# Crystals that contain yttrium: calculated effective hole mass and minimum direct gap

For 11 crystals that contain yttrium, we calculated the effective hole mass and minimum direct gap with PBE, using SIESTA, and the results are collected in the table below. The crystal structures used here had been relaxed beforehand with a different method, PBEsol.

| crystal | structure | hole mass (mₑ) | minimum direct gap (eV) |
|---|---|---|---|
| Y2ZrHfO7 | Cm | 1.737 | 4.7 |
| Y4Sc3InN8 | P2/m | 0.438 | 0.4 |
| YAlInN3 | C2/m | 0.603 | 1.8 |
| YSc4InN6 | C2/m | 0.460 | 1.5 |
| La2YScO6 | P3m1 | 2.872 | 3.7 |
| Y6ScInN8 | C2/m | 0.513 | 0.7 |
| YInN2 | Cmmm | 0.497 | 1.0 |
| YAl4Ga3N8 | Pm | 2.598 | 2.7 |
| YNbO4 | P2/c | 1.742 | 3.7 |
| Y2Al2InN5 | R3m | 0.631 | 1.3 |
| YSc2GaN4 | I-4m2 | 0.299 | 0.6 |

The largest minimum direct gap in the table belongs to Y2ZrHfO7 (4.7 eV), and the smallest belongs to Y4Sc3InN8 (0.4 eV). Crystals with a larger effective hole mass tend to have a larger minimum direct gap as well.

Compare Y6ScInN8 with YSc4InN6. The effective hole mass is larger for Y6ScInN8 (0.513 mₑ against 0.460 mₑ), but the minimum direct gap of Y6ScInN8 is smaller (0.7 eV against 1.5 eV). Of the entries, 3 crystals contain oxygen, and their mean minimum direct gap is 4.0 eV, whereas the remaining crystals average 1.2 eV.